A comparison of minimum optical phonon frequency and band gap among crystals of three elements

The table below lists the minimum optical phonon frequency and band gap of 11 crystals of three elements, calculated with PBEsol in Quantum ESPRESSO 7.5.

| crystal | structure | min. optical phonon at Γ (cm⁻¹) | band gap (eV) |
|---|---|---|---|
| Mg2PbN2 | P-3m1 | 63.65 | 0.00 |
| CdPb2S3 | P-3m1 | 50.10 | 0.63 |
| ScNO4 | I4_1/amd | 44.49 | 3.41 |
| Mg3CdF8 | C2/m | 70.03 | 5.17 |
| ZrW3N4 | Pm-3m | -337.88 | 0.00 |
| LiHS | Ama2 | 125.46 | 3.23 |
| CaCuH3 | cubic perovskite | 153.87 | 0.00 |
| K5AgS3 | P-62m | 30.56 | 1.15 |
| Ca2MgS3 | Immm | 108.20 | 2.43 |
| Cd3BN3 | P4/mmm | 51.27 | 0.00 |
| NaNbSe3 | R3c | 15.94 | 0.53 |

The highest minimum optical phonon frequency in the table, 153.87 cm⁻¹, is found for CaCuH3. At the other end, ZrW3N4 has the lowest minimum optical phonon frequency, -337.88 cm⁻¹. The band gap and the minimum optical phonon frequency appear to vary independently here. For the other crystals the mean minimum optical phonon frequency is 79.17 cm⁻¹, whereas the 4 crystals that contain nitrogen average -44.62 cm⁻¹.

In the phonon table, any negative frequency should be taken as an imaginary one. A structure with imaginary frequencies is not stable in the form that was computed.